The table below lists the change in volume per atom and gap between filled and empty levels of 14 arsenic-doped crystals that contain phosphorus, all of which I calculated with r2SCAN in the unnamed plane-wave code.

```
crystal     crystal structure                      defect  change in volume (%)  gap between filled and empty levels (eV)
AlIn5Sb2P4               P3m1  As-doped, cell of 36 atoms                  -1.3                                       0.0
AlGa3InBP6                 P1  As-doped, cell of 48 atoms                   0.4                                       1.5
InP                  wurtzite  As-doped, cell of 36 atoms                   0.6                                       1.0
Zn3P2                P4_2/nmc  As-doped, cell of 40 atoms                   0.6                                       0.6
In2PN                   P-4m2  As-doped, cell of 32 atoms                   0.6                                       0.0
GaInP2                     Cm  As-doped, cell of 36 atoms                   0.7                                       0.8
MgGeP2                  I-42d  As-doped, cell of 32 atoms                   0.7                                       1.7
GaAlP2                    R3m  As-doped, cell of 28 atoms                   0.9                                       0.9
CuAg2PSe4                 I-4  As-doped, cell of 40 atoms                   0.9                                       0.4
CdGeP2                  I-42d  As-doped, cell of 32 atoms                   0.9                                       0.0
ZnP2                   Pna2_1  As-doped, cell of 24 atoms                   1.1                                       1.6
Cu3PSe4                 I-42m  As-doped, cell of 32 atoms                   1.2                                       0.0
GaP               zinc blende  As-doped, cell of 32 atoms                   1.5                                       0.7
CuPN2                   I-42d  As-doped, cell of 40 atoms                   1.5                                       2.0
```

The change in volume per atom does not follow the gap between filled and empty levels in any clear way here.